This table gives mean nearest-neighbour distance, density and band gap for 16 crystals that contain sulfur. None of these values are measured. They come from revPBE calculations carried out in SIESTA 5.4.2. Keep in mind that the mean atomic mass is taken from the formula and is not an outcome of the calculations.

| crystal | mean nearest-neighbour distance (Å) | mean atomic mass (u) | density (g/cm³) | band gap (eV) |
|---|---|---|---|---|
| Si3SnS8 (C2) | 2.197 | 38.3 | 2.4 | 2.135 |
| CdBiS2Br (C2/m) | 2.695 | 93.1 | 5.7 | 1.725 |
| ZnPbS2 (P3m1) | 2.543 | 84.2 | 4.9 | 1.134 |
| TlBiS2 (R-3m) | 2.996 | 119.4 | 6.8 | 0.675 |
| PbS (P6_3mc) | 2.915 | 119.6 | 6.8 | 0.671 |
| Pb3TeSeS (Imm2) | 3.092 | 143.4 | 7.5 | 0.606 |
| Zn5Te2Se2S (R3m) | 2.508 | 77.2 | 5.0 | 0.606 |
| Zn6TeS5 (P3m1) | 2.417 | 56.7 | 4.1 | 0.251 |
| Cu2ZnSnS4 (I-4) | 2.382 | 54.9 | 4.3 | 0.151 |
| Sn3TeSeS (Imm2) | 2.976 | 99.1 | 5.5 | 0.000 |
| Ta9Co2S6 (P-62m) | 2.474 | 114.0 | 10.4 | 0.000 |
| Cu6TeS5 (P3m1) | 2.309 | 55.8 | 4.7 | 0.000 |
| Sn2SeS (Pmm2) | 2.889 | 87.1 | 5.1 | 0.000 |
| Ta3VS10 (Pm) | 2.311 | 65.3 | 4.5 | 0.000 |
| Cd3SiS (P3m1) | 2.793 | 79.5 | 5.8 | 0.000 |
| V2NiS4 (C2/m) | 2.357 | 41.3 | 4.5 | 0.000 |

Pb3TeSeS has the largest mean nearest-neighbour distance in the table (3.092 Å), and Si3SnS8 the smallest (2.197 Å). Crystals with a higher mean atomic mass mostly have a larger mean nearest-neighbour distance as well, though this is a tendency and not a strict rule. Ta9Co2S6 and Cd3SiS go against this trend. Ta9Co2S6 has the higher mean atomic mass of the two (114.0 u against 79.5 u), yet its mean nearest-neighbour distance (2.474 Å) is smaller than that of Cd3SiS (2.793 Å).